What follows is a table of 12 crystals that contain silicon with their Young's modulus, volume per atom and Debye temperature. None of the values is measured. All were calculated at the HSE06 level using VASP.

| crystal | structure | Young's modulus (GPa) | volume per atom (Å³) | elastic Debye temperature (K) |
|---|---|---|---|---|
| CdSiSb2 | I-42d | 69.83 | 30.21 | 242.4 |
| CdSiSbAs | I2_12_12_1 | 77.70 | 26.97 | 267.5 |
| Cd2Si2SbAs3 | C2 | 84.44 | 25.39 | 286.2 |
| Mg2SiSnAs4 | I-4 | 74.69 | 25.40 | 302.0 |
| CdSiAs2 | I-42d | 92.06 | 23.91 | 307.5 |
| SiSn | P6_3mc | 107.85 | 27.01 | 343.1 |
| TaIrSi | half-Heusler | 266.17 | 17.12 | 361.2 |
| CdSiP2 | I-42d | 111.59 | 21.21 | 397.6 |
| SiGe | P6_3mc | 154.39 | 21.30 | 480.2 |
| SiO2 | I-42d | 68.75 | 15.50 | 505.6 |
| NbCoSi | half-Heusler | 313.63 | 14.33 | 576.7 |
| ZrSiO4 | I4_1/amd | 279.68 | 10.89 | 721.6 |

Of all the crystals listed, ZrSiO4 has the highest Debye temperature (721.6 K) and CdSiSb2 the lowest (242.4 K). As a rule, though not a strict one, the crystals with a higher Debye temperature are those with a smaller volume per atom. SiSn does not fit this tendency: its Debye temperature is higher than that of Cd2Si2SbAs3 (343.1 K against 286.2 K), yet its volume per atom is larger (27.01 Å³ against 25.39 Å³). Averaged over the 3 crystals that contain antimony, the Debye temperature comes to 265.4 K. For the remaining crystals the mean is 443.9 K.